The table below gives the net spin moment per atom and mean nearest-neighbour distance of 12 crystals of space group R-3m. All values were calculated with r2SCAN in VASP.

```
crystal     net moment per atom (μB)  mean nearest-neighbour distance (Å)
HfVO4                            0.2                                2.071
Li4NiRu3O8                       0.4                                2.071
AlFe6Si                          1.7                                2.428
Ca3Mn2O8                         0.3                                1.828
Ta7Fe6                           0.9                                2.586
AlRuBi2O6                        0.1                                1.999
Mg2Ti3GaO8                       0.2                                1.986
Sr3Mn2O8                         0.3                                1.871
HfCo3                            0.7                                2.498
Hf2Cr3CN4                        0.9                                2.165
KGdO2                            1.8                                2.460
FeRuBi2O6                        0.6                                2.067
```

Crystals with a larger net spin moment per atom mostly have a larger mean nearest-neighbour distance as well. One exception is Ca3Mn2O8. Its net spin moment per atom is larger than that of AlRuBi2O6 (0.3 μB against 0.1 μB), and still its mean nearest-neighbour distance, at 1.828 Å, is smaller than that of AlRuBi2O6, at 1.999 Å. No crystal in the table exceeds the net spin moment per atom of KGdO2, which is 1.8 μB, and none falls below that of AlRuBi2O6, which is 0.1 μB. The 8 crystals that contain oxygen have a mean net spin moment per atom of 0.5 μB. For the others, the mean is 1.1 μB.